Computed densities of states near the Fermi level for crystals of space group Amm2

The following table presents calculated values of the densities of states near the Fermi level for 11 crystals of space group Amm2. The calculations were performed in VASP 6.6.1 with r2SCAN+rVV10. Structural relaxation had been carried out beforehand with r2SCAN, and the resulting structures were used without further change. Whereas the other quantities were calculated, the mean atomic mass is fixed by the chemical formula.

```
crystal      DOS within 0.2 eV of the Fermi level (states/eV per atom)  mean atomic mass (u)
Y3Mg3Ag2Hg                                                         1.0                    84
NbWSi4                                                             0.5                    65
Y3Mg3Ag2Au                                                         0.9                    84
TaV2CN2                                                            0.6                    54
CoPd5Ge3                                                           0.5                    90
W2Si3Ge                                                            0.1                    87
TiAl2CoNi2                                                         0.6                    46
SiSn                                                               0.4                    73
Nb2Ru3MoSi3                                                        0.7                    74
RuWO5                                                              0.2                    52
Ta2WMo3                                                            0.5                   139
```

Among these crystals, the density of states near the Fermi level is highest for Y3Mg3Ag2Hg (1.0 states/eV per atom) and lowest for W2Si3Ge (0.1 states/eV per atom). Within this table, the mean atomic mass and the density of states near the Fermi level show no clear relation to each other. The mean density of states near the Fermi level is 0.3 states/eV per atom for the 4 crystals that contain tungsten and 0.7 states/eV per atom for those that do not.

Calculations of this kind do not establish whether all of these crystals can be synthesised, and some of them exist only on paper.